The table lists maximum atomic spin moments for 11 crystals that contain lead, calculated at the PBE level with VASP 6.6.1. The crystal structures were relaxed beforehand with PBEsol. The mean atomic mass needs no calculation of the crystal and is derived from the formula alone.

```
crystal     structure  mean atomic mass (u)  max. spin moment of an atom (μB)
MnHg2Pb2         Fmmm                174.10                             2.945
VPb3            Pm-3n                168.14                             2.636
FePdPb4          I422                165.18                             2.559
FePdSnPb3          C2                150.43                             2.399
FePdSn2Pb2         C2                135.68                             2.177
YRu3Pb2        P6/mmm                134.42                             0.306
FePdSn3Pb          C2                120.93                             1.867
Ru2SnPb3O9     P4/mmm                 72.43                             1.333
ZrRuPb2O6      P4/mmm                 70.27                             1.141
BaRu3Pb2O9     P4/mmm                 66.60                             1.152
SrRu2PbO6       I-42m                 59.30                             1.130
```

The mean atomic mass tends to follow the maximum atomic spin moment: a larger maximum atomic spin moment usually comes with a higher mean atomic mass. Compare BaRu3Pb2O9 with YRu3Pb2: the maximum atomic spin moment is 1.152 μB against 0.306 μB, while the mean atomic mass is 66.60 u against 134.42 u, so the mean atomic mass of BaRu3Pb2O9 is lower despite its larger maximum atomic spin moment. MnHg2Pb2 has the largest maximum atomic spin moment in the table (2.945 μB), and YRu3Pb2 has the smallest maximum atomic spin moment (0.306 μB).